The band gaps of crystals of space group P3m1 that contain silicon from calculation

Collected below are the band gaps of 10 crystals of space group P3m1 that contain silicon, obtained from LDA (VWN) calculations carried out with FLEUR MaX-R8.1. Relaxation of the crystal structures had been carried out with PBE before the present calculations. The mean atomic mass is not a calculated result. It follows directly from the chemical formula.

```
crystal    band gap (eV)  mean atomic mass (u)
TiCoNiSi6           0.00                 37.11
SiPb3Se             0.00                145.73
SiGe4Sn             0.00                 72.89
NbSiC2              0.00                 36.25
TaNbSi              0.00                100.65
Sr3SiSe             0.32                 73.98
BaAlSiH             0.63                 48.35
TiSi5C6             0.84                 21.70
ZrSi5C6             0.86                 25.31
HfSi5C6             0.93                 32.58
```

Replacing one element by the next member below it in the same group, as in TiSi5C6 0.84 eV, ZrSi5C6 0.86 eV, HfSi5C6 0.93 eV, raises the band gap at every step. Where the band gap is larger, the mean atomic mass is usually lower. A comparison of Sr3SiSe with TiCoNiSi6 runs the other way. With 0.32 eV against 0.00 eV, the band gap of Sr3SiSe is larger, while its mean atomic mass, 73.98 u against 37.11 u, is higher. Another departure concerns BaAlSiH, whose band gap of 0.63 eV is larger than the 0.00 eV of NbSiC2. Even so, the mean atomic mass of BaAlSiH (48.35 u) is higher than that of NbSiC2 (36.25 u). A mean band gap of 0.66 eV holds for the 4 crystals that contain carbon, and one of 0.16 eV for all other entries.